Crystals of space group C2: mean nearest-neighbour distance, density and band gap

For 9 crystals of space group C2 the calculated mean nearest-neighbour distance, density and band gap are given below. The calculations used LDA and were run in CP2K 2026.2. The mean atomic masses were worked out from the formulas alone.

```
crystal        mean nearest-neighbour distance (Å)  mean atomic mass (u)  density (g/cm³)  band gap (eV)
Ti2Si3Ge                                     2.525                 42.10             5.02           0.00
ZrTiSi3Ge                                    2.589                 49.33             5.40           0.00
TeSe5                                        2.503                 87.08             5.87           0.23
Ga2Ag2SeS3                                   2.341                 66.29             5.18           0.64
Al2Ga2GeSb2Te                                2.509                 79.64             4.91           0.65
Al3Ga2Sb5                                    2.630                 82.92             4.89           0.91
Al3Ga2As5                                    2.436                 59.50             4.43           1.41
Al3Ga2P5                                     2.346                 37.53             3.13           1.46
CO2                                          1.378                 14.67             2.72           7.67
```

Broadly, a higher density comes with a smaller band gap in this table, although the pattern is not strict. TeSe5 and Ti2Si3Ge go against this tendency. TeSe5 has the higher density (5.87 g/cm³ against 5.02 g/cm³), yet its band gap is larger (0.23 eV against 0.00 eV).

LDA usually gives volumes slightly smaller than measured, and so densities that are slightly too high.